For 15 crystals that contain oxygen, the formation energy, net spin moment per atom and band gap on the k-point mesh were computed with VASP using PBE+U. The values are collected in the table below. Gaps under 0.1 eV are given as zero. The column for mean atomic mass stands apart from the others, being derived from the formula rather than calculated.

```
crystal             formation energy (eV/atom)  net moment per atom (μB)  gap on the k-point mesh (eV)  mean atomic mass (u)
Ca4NbVO8 (Cmmm)                          -3.14                     0.000                          1.40                  30.9
KMnP3O9 (P-6c2)                          -2.65                     0.000                          4.34                  23.6
Ni3SiO5 (P4/nmm)                         -1.87                     0.000                          2.62                  31.6
VCuPO4 (P2_1/c)                          -2.06                     0.000                          1.75                  29.9
LiTiFeO4 (Imma)                          -2.63                     0.000                          1.85                  24.9
VCdCuO4 (Cmcm)                           -1.74                     0.000                          1.18                  41.6
TiInFeO5 (P-1)                           -2.36                     0.000                          2.15                  37.3
V3Sn2O9 (Cc)                             -2.17                     0.071                          1.27                  38.2
Fe3NiP4O16 (Pm)                          -2.23                     0.166                          0.00                  25.3
K2Na4MnO5 (Cmcm)                         -1.56                     0.250                          0.73                  25.4
Sr2MnIn3O8 (P2_1)                        -2.25                     0.286                          1.06                  50.2
K2GdNb5O15 (Cmmm)                        -3.09                     0.304                          1.62                  40.9
K2Nb4Fe2O13 (C2/m)                       -2.69                     0.381                          1.38                  36.6
LiCr4TlO9 (C2/m)                         -1.89                     0.533                          0.00                  37.6
LiMnCuO2 (Pnma)                          -1.30                     1.000                          0.00                  31.5
```

A larger band gap on the k-point mesh generally goes along with a smaller net spin moment per atom in this table. A comparison of K2GdNb5O15 with VCdCuO4 runs the other way. With 1.62 eV against 1.18 eV, the band gap on the k-point mesh of K2GdNb5O15 is larger, while its net spin moment per atom, 0.304 μB against 0.000 μB, is larger.